Crystals of space group P-6m2 that contain oxygen, with calculated band gaps

The table below gives band gaps for 6 crystals of space group P-6m2 that contain oxygen, calculated with r2SCAN using VASP. All crystal structures were first relaxed with PBEsol, and the calculations were then done on those structures. Unlike the other columns, the mean atomic mass does not come from the calculations but from the formula of each crystal.

```
crystal    mean atomic mass (u)  band gap (eV)
Lu2ScAlO6                    52          3.586
LiNbO2                       33          0.000
Sc2GaInO6                    37          2.964
Li2AgSbO4                    38          0.000
HfSiO4                       45          5.354
Al2GaInO6                    33          2.583
```

As a rule, the mean atomic mass is higher where the band gap is larger. This is a tendency, not a strict law. Compare Al2GaInO6 with Li2AgSbO4. Although Al2GaInO6 has the larger band gap (2.583 eV, against 0.000 eV), its mean atomic mass of 33 u is lower than the 38 u of Li2AgSbO4.